We calculated the lattice parameter c, density and formation energy of 6 crystals of space group R3 that contain sulfur with r2SCAN+rVV10, using VASP. The table shows the results.

```
crystal       c (Å)  density (g/cm³)  formation energy (eV/atom)
Mn2P2Se3S3   19.689              3.8                       -0.62
Ni2P2Se3S3   19.346              4.3                       -0.38
Co2P2Se3S3   18.435              4.5                       -0.30
Ni2As2Se3S3  18.415              5.1                       -0.16
Ni2Sb2Se3S3  19.427              5.3                       -0.23
Ni2Bi2Se3S3  19.025              6.6                       -0.28
```

The highest density belongs to Ni2Bi2Se3S3, at 6.6 g/cm³, while Mn2P2Se3S3 has the lowest, at 3.8 g/cm³. Crystals with a higher formation energy mostly have a higher density as well. Ni2As2Se3S3 goes against this tendency: its formation energy is higher than that of Ni2Bi2Se3S3 (-0.16 eV/atom against -0.28 eV/atom), yet its density is lower (5.1 g/cm³ against 6.6 g/cm³).